**Calculated volume per atom and density for crystals of the CdI2 type**

Using VASP with PBE, the volume per atom and density of 15 crystals of the CdI2 type were calculated, and they are listed in the following table. The mean atomic mass is taken from the formula, so it is not an output of the calculations.

```
crystal	volume per atom (Å³)	mean atomic mass (u)	density (g/cm³)
Na2N	20.4	20	1.62
Si2C	10.8	23	3.50
Li2Cu	14.6	26	2.94
GaS2	22.7	45	3.27
BaH2	25.5	46	3.02
RbSi2	27.4	47	2.86
CdF2	17.1	50	4.88
Y2F	22.3	66	4.88
PbH2	14.8	70	7.83
AsSe2	25.3	78	5.09
CuI2	34.2	106	5.14
CdI2	40.7	122	4.98
WSb2	23.2	142	10.21
SrOs2	24.7	156	10.48
La2Ir	35.1	157	7.41
```

As a tendency, the density increases with the mean atomic mass, so crystals with a higher mean atomic mass mostly show a higher density. Compared with Si2C, RbSi2 has a higher mean atomic mass (47 u against 23 u) but a lower density (2.86 g/cm³ against 3.50 g/cm³), which runs against the trend. Compared with Si2C, the crystal RbSi2 has heavier atoms but still the lower density. Its larger volume per atom, 27.4 Å³ against 10.8 Å³, accounts for this. The highest density belongs to SrOs2, at 10.48 g/cm³, while Na2N has the lowest, at 1.62 g/cm³.